Calculated distance to the site's neighbours and density of states near the Fermi level of point defects in crystals that contain molybdenum

For 6 point defects in crystals that contain molybdenum, the distance to the site's neighbours and density of states near the Fermi level were calculated in ABINIT at the PBEsol level and are listed in the table.

| crystal | crystal structure | defect | mean distance to neighbours (Å) | DOS within 0.4 eV of the Fermi level (states/eV per atom) |
|---|---|---|---|---|
| ReMoO6 | P4mm | 16.7% F | 1.934 | 0.292 |
| MoN | P6_3mc | 12.5% W | 2.154 | 0.404 |
| MoH | P4_2/mmc | 25% F | 2.140 | 0.508 |
| WMo | Pmmm | 25% Zr | 2.796 | 0.522 |
| Ti3MoSi4 | Pm | 25% Sn | 2.738 | 0.640 |
| TiMo2 | Fmmm | 25% Zr | 2.766 | 0.944 |

Crystals with a higher density of states near the Fermi level mostly have a larger distance to the site's neighbours as well. The tendency does not hold for MoH with 25% F and MoN with 12.5% W. With a density of states near the Fermi level of 0.508 states/eV per atom against 0.404 states/eV per atom, MoH with 25% F still has a distance to the site's neighbours of 2.140 Å, which is smaller than the 2.154 Å of MoN with 12.5% W. WMo with 25% Zr has the largest distance to the site's neighbours, at 2.796 Å. ReMoO6 with 16.7% F has the smallest, at 1.934 Å.